### Table of formation energy, mean nearest-neighbour distance and density for crystals of space group P3m1 that contain phosphorus

The formation energy, mean nearest-neighbour distance and density shown for these 15 crystals of space group P3m1 that contain phosphorus come from PET-OMAD-S calculations run in UPET. No calculation is needed for the mean atomic mass, which the formula fixes.

```
crystal      formation energy (eV/atom)  mean nearest-neighbour distance (Å)  density (g/cm³)  mean atomic mass (u)
B4PN3                             -0.76                                 1.61              3.4                 14.53
Al3As2P                           -0.47                                 2.41              3.3                 43.63
Al3InAs2P2                        -0.39                                 2.44              3.7                 50.94
B8P7N                             -0.39                                 1.83              3.1                 19.83
Al3Ga5As5P3                       -0.38                                 2.41              4.3                 56.07
Al2GaIn3P6                        -0.33                                 2.43              4.0                 54.50
AlTlPt4P3I3                       -0.29                                 2.51              9.7                123.78
Ga6SbAs2P3                        -0.29                                 2.40              4.9                 65.24
Ga5InAs5P                         -0.28                                 2.46              5.2                 72.42
GaInP2                            -0.27                                 2.41              4.5                 61.62
ScGa2B3P6                         -0.23                                 2.12              3.5                 33.56
GaIn3P4                           -0.22                                 2.47              4.6                 67.26
AlIn3PN3                          -0.19                                 2.11              5.7                 55.55
In2SbP                            -0.08                                 2.62              5.3                 95.59
Ga2In4Sb5P                        -0.08                                 2.66              5.5                103.21
```

In most cases, a crystal with a higher mean atomic mass also has a larger mean nearest-neighbour distance. Ga6SbAs2P3 has a higher mean atomic mass than Al3InAs2P2 (65.24 u against 50.94 u). Its mean nearest-neighbour distance, at 2.40 Å, is nevertheless smaller than the 2.44 Å of Al3InAs2P2. Ga2In4Sb5P has the largest mean nearest-neighbour distance in the table (2.66 Å). The smallest belongs to B4PN3 (1.61 Å).

Calculations of this kind do not show whether all of these crystals can be made, and some exist only on paper.